## Calculated band gaps for crystals of space group P-4m2

The table lists the band gaps of 10 crystals of space group P-4m2, as calculated with optB88-vdW in SIESTA 5.4.2. The mean atomic mass column follows directly from the formula, not from the calculations.

```
crystal	band gap (eV)	mean atomic mass (u)
ZnCuO2	0.0	40.2
In2SbAs	0.0	106.6
CdCoSe2	0.0	82.3
Ga2SbAs	0.0	84.0
Si3Sn	0.3	50.7
SiSnC2	1.2	42.7
NbInO4	1.9	45.3
NbAlO4	2.1	30.6
NbGaO4	2.2	37.8
MgZnS2	2.6	38.5
```

Where the band gap is larger, the mean atomic mass is usually lower. An exception is Si3Sn: its band gap is larger than that of ZnCuO2 (0.3 eV against 0.0 eV), yet its mean atomic mass is higher (50.7 u against 40.2 u).